### Table of substitution energy, density of states near the Fermi level, change in volume per atom and distance to the site's neighbours for scandium-doped crystals

The table lists the substitution energy, density of states near the Fermi level, change in volume per atom and distance to the site's neighbours of 13 scandium-doped crystals. All values were calculated with r2SCAN in the unnamed code.

```
crystal   crystal structure                      defect  substitution energy (eV)  DOS within 0.4 eV of the Fermi level (states/eV per atom)  change in volume (%)  mean distance to neighbours (Å)
NiSi2              fluorite  Sc-doped, cell of 24 atoms                      2.72                                                      0.303                 5.672                            2.598
AlNi              CsCl type  Sc-doped, cell of 32 atoms                      2.42                                                      0.477                 3.930                            2.675
TaW2Si6                C2/m  Sc-doped, cell of 45 atoms                      0.83                                                      0.199                 0.701                            2.697
TiB2                 P6/mmm  Sc-doped, cell of 24 atoms                      0.67                                                      0.122                 1.986                            2.416
ZrHf2C2                R-3m  Sc-doped, cell of 35 atoms                      0.63                                                      0.465                 0.076                            2.395
Ti2NbSi2             P4/mbm  Sc-doped, cell of 30 atoms                      0.47                                                      0.519                 1.198                            2.676
TiSi                   Cmmm  Sc-doped, cell of 32 atoms                      0.30                                                      0.553                 1.147                            2.809
Ti4Si3Ge               Fmmm  Sc-doped, cell of 32 atoms                      0.18                                                      0.563                 1.244                            2.836
ZrB2                 P6/mmm  Sc-doped, cell of 54 atoms                      0.10                                                      0.075                −0.163                            2.535
HfAl2              P6_3/mmc  Sc-doped, cell of 36 atoms                      0.06                                                      0.336                 0.357                            3.125
TiTa3C3                 R3m  Sc-doped, cell of 28 atoms                     −0.36                                                      0.333                 0.745                            2.289
HfN               rock salt  Sc-doped, cell of 54 atoms                     −1.04                                                      0.264                −0.092                            2.262
TaC               rock salt  Sc-doped, cell of 54 atoms                     −1.29                                                      0.278                 0.235                            2.264
```

As a rule, the change in volume per atom is larger in the crystals whose substitution energy is higher. The rule is not strict. Sc-doped TaW2Si6 has a higher substitution energy than Sc-doped Ti4Si3Ge (0.83 eV against 0.18 eV). Yet its change in volume per atom is smaller: 0.701 % against 1.244 %. On average, the substitution energy is −0.34 eV for the crystals that contain carbon, of which there are 3. It is 0.67 eV for the rest. Of all the crystals, Sc-doped NiSi2 has the highest substitution energy. It is 2.72 eV. At the other end stands Sc-doped TaC, with −1.29 eV.

All defects here are neutral, and the energies refer to exchange of atoms with the pure elements.